Crystals with the fluorite structure that contain oxygen: lattice parameter a, density and band gap

For 9 crystals with the fluorite structure that contain oxygen, I calculated the lattice parameter a, density and band gap with r2SCAN+rVV10 in VASP. The results are in the table below.

```
crystal,a (Å),density (g/cm³),band gap (eV)
CO2,4.45,3.32,0.0
TiO2,4.79,4.82,1.5
VO2,4.71,5.27,0.0
NiO2,4.65,5.99,0.0
ZrO2,5.08,6.24,3.9
CeO2,5.42,7.17,2.2
SnO2,5.05,7.78,0.9
BiO2,5.43,9.98,0.0
HfO2,5.02,11.02,4.3
```

- Crystals with a higher density tend, on the whole, to have a larger lattice parameter a as well.
- For HfO2 and CeO2 the tendency is reversed. The density is 11.02 g/cm³ for HfO2 and 7.17 g/cm³ for CeO2, while the lattice parameter a is 5.02 Å and 5.42 Å, so that the lattice parameter a of HfO2 is smaller despite its higher density.
- The series TiO2 4.79 Å, ZrO2 5.08 Å, HfO2 5.02 Å varies a single element down its group, but the lattice parameter a rises at some steps and falls at others.
- Of the crystals in the table, BiO2 has the largest lattice parameter a, at 5.43 Å, and CO2 has the smallest lattice parameter a, at 4.45 Å.